**Crystals of two elements: density, minimum direct gap and volume per atom**

This table holds density, minimum direct gap and volume per atom of 11 crystals of two elements. Each value is an optB88-vdW result from VASP.

| crystal | structure | density (g/cm³) | minimum direct gap (eV) | volume per atom (Å³) |
|---|---|---|---|---|
| MoO2 | R3m | 6.200 | 1.4 | 11.4 |
| CaSe | rock salt | 3.798 | 3.0 | 26.0 |
| HfS2 | Fd-3m | 5.898 | 0.6 | 22.8 |
| PtS | P4_2/mmc | 9.881 | 0.3 | 19.1 |
| NaCl | rock salt | 2.222 | 5.2 | 21.8 |
| GeC | zinc blende | 5.628 | 2.9 | 12.5 |
| PbO | P4/nmm | 8.973 | 2.2 | 20.7 |
| In2O3 | R-3c | 7.028 | 1.1 | 13.1 |
| SnS2 | P6_3mc | 4.310 | 1.3 | 23.5 |
| CO2 | Pa-3 | 1.788 | 6.7 | 13.6 |
| Ta2O5 | I4/mmm | 5.463 | 1.7 | 19.2 |

Density and minimum direct gap tend to move in opposite directions. A higher density usually comes with a smaller minimum direct gap. Against the trend, PbO has a higher density than HfS2, 8.973 g/cm³ against 5.898 g/cm³, and a minimum direct gap that is larger, 2.2 eV against 0.6 eV. 9.881 g/cm³ for PtS is the highest density listed. The lowest is 1.788 g/cm³, for CO2.